Calculations with PBE in the unnamed plane-wave code give the volume per atom, minimum optical phonon frequency and maximum zone-centre phonon frequency without LO shift of 12 crystals of space group Pmn2_1, collected in the table.

```
crystal,volume per atom (Å³),min. optical phonon at Γ (cm⁻¹),"max. phonon at Γ, no LO shift (cm⁻¹)"
ZrTiSi2,16.4,155.3,417
ZrHfCN,12.4,115.6,681
NiPdSiGe,14.5,94.2,329
GaCoCuAs,14.2,89.6,265
PtIrSi2,14.9,58.5,435
TaVO5,13.3,35.1,959
ZrHfN,15.9,32.2,537
LiAgCl2,24.1,24.2,324
HgCdSe2,30.2,21.6,172
HgCdTe2,36.6,20.8,138
LiAgF2,13.6,14.5,482
ZnSiO3,14.2,-58.8,1207
```

Crystals with a larger volume per atom tend to have a lower maximum zone-centre phonon frequency without LO shift. Compared with GaCoCuAs, ZrHfN has a larger volume per atom, 15.9 Å³ against 14.2 Å³, and nevertheless a higher maximum zone-centre phonon frequency without LO shift, 537 cm⁻¹ against 265 cm⁻¹. The volume per atom spans from 12.4 Å³ for ZrHfCN to 36.6 Å³ for HgCdTe2.

Where the tabulated phonon frequency is negative, it stands for an imaginary frequency. This signals that the structure cannot remain stable in this form.